Below you'll find mean nearest-neighbour distance, density of states near the Fermi level and density for 10 crystals of space group R-3m. These are calculated values. I used VASP with r2SCAN.

| crystal | mean nearest-neighbour distance (Å) | DOS within 0.2 eV of the Fermi level (states/eV per atom) | density (g/cm³) |
|---|---|---|---|
| RuWN2 | 2.161 | 0.622 | 13.01 |
| Pd3Pb2Se2 | 2.616 | 0.362 | 9.70 |
| NbCu | 2.737 | 0.829 | 8.55 |
| HfAlC2 | 2.225 | 0.512 | 8.51 |
| ZrMoN2 | 2.228 | 0.497 | 8.08 |
| Al2Cu5Ag | 2.490 | 0.256 | 7.72 |
| TiNbN2 | 2.140 | 0.414 | 6.92 |
| Cd4TeS3 | 2.780 | 0.131 | 6.29 |
| TiGe | 2.744 | 0.839 | 6.17 |
| MgAl | 2.964 | 0.397 | 2.24 |

Sorting by density doesn't put the densities of states near the Fermi level in any clear order.